Calculated shear modulus, elastic constant C12 and elastic constant C44 of crystals of three elements

Calculations with PBEsol in the unnamed code supplied the shear modulus, elastic constant C12 and elastic constant C44 shown below for 17 crystals of three elements.

```
crystal   structure  shear modulus (GPa)  C12 (GPa)  C44 (GPa)
Al2TeS2      I4_1md                   20          9         22
ScInTe2        R-3m                   25         18         36
Cs2Sn2O3       R-3m                   18         21         10
Al3SbAs2      I-4m2                   35         28         45
CuAgI2         P3m1                   10         32          8
GaBP2         P-4m2                   84         36        101
SiGe3Sn2       P3m1                   35         37         33
Ga3SbAs2       P3m1                   35         40         33
La5Pb3Br   P6_3/mcm                   31         42         30
Ba3AlO5      I4/mcm                   38         46         50
Li7BiO6          R3                   51         50         61
Sc4InN5        I4/m                  142        113        155
AlIn3N4        R-3m                  111        135        106
Fe6AuPt      P4/mmm                   67        165        106
HfMnN2         P3m1                   94        168         70
NiPt2Sn      P4/mmm                   81        178         82
Fe4Co3Ni      Im-3m                   65        209        144
```

Crystals with a higher shear modulus tend to have a higher elastic constant C44 as well, although the relation is not strict. One exception is HfMnN2: its shear modulus of 94 GPa is higher than the 65 GPa of Fe4Co3Ni, but its elastic constant C44, 70 GPa, is lower than that of Fe4Co3Ni, 144 GPa. The shear modulus is highest for Sc4InN5 and lowest for CuAgI2, the two values being 142 GPa and 10 GPa.